The table lists the static permittivity and effective hole mass of 18 crystals that contain oxygen, calculated with PBE in VASP.

```
crystal    structure  static relative permittivity  hole mass (mₑ)
Li2MgC2O6        R-3                             8            4.70
SrCeO3          P3m1                            28            3.13
MgHfO3          C2/m                            10            3.02
MgAl2O4          R3m                             9            1.96
ZrHfTi2O8        I-4                            30            1.81
ZrSnO4          Cmmm                            21            1.79
SiO2        P4_12_12                             4            1.76
ZrSiO4          Cmmm                            33            1.75
MgHfO3           R3m                            18            1.73
SnSiO4        Pmn2_1                            14            1.65
NaMgBO3         C2/c                             9            1.60
ZrCdO3           R32                            25            1.56
ZrHfCd2O6         R3                            23            1.55
AlInO3      P6_3/mmc                            11            1.48
TiSiN2O           Cm                            15            1.40
MgBeO2            Cm                            10            1.17
Lu2O3          P-3m1                            21            0.76
HfO2        fluorite                            39            0.72
```

The static permittivity ranges from 4 for SiO2 to 39 for HfO2. No consistent trend links the static permittivity to the effective hole mass here. With an effective hole mass of 1.79 mₑ, ZrSnO4 nearly matches SiO2 at 1.76 mₑ, yet the static permittivity differs markedly, 21 against 4.